Listed here are 11 crystals with the zinc-blende structure together with their density and lattice parameter a, each obtained from a PBE calculation in VASP.

```
crystal  density (g/cm³)   a (Å)
CsAs                 2.5  8.2576
InH                  5.4  5.2165
AgCl                 4.3  6.0516
IrO                 12.7  4.7769
TaF                 11.1  4.9319
BaTe                 3.6  7.8574
BBi                  8.7  5.5202
KI                   2.2  7.9969
PbC                  9.5  5.3425
CsPt                 5.6  7.2982
GaBi                 6.9  6.4531
```

The density ranges from 2.2 g/cm³ for KI to 12.7 g/cm³ for IrO. Taken as a whole, the table shows a tendency for the density to be lower in crystals whose lattice parameter a is larger. For BBi (lattice parameter a 5.5202 Å, density 8.7 g/cm³) and InH (lattice parameter a 5.2165 Å, density 5.4 g/cm³), the tendency fails: the larger lattice parameter a belongs to BBi, yet its density is higher.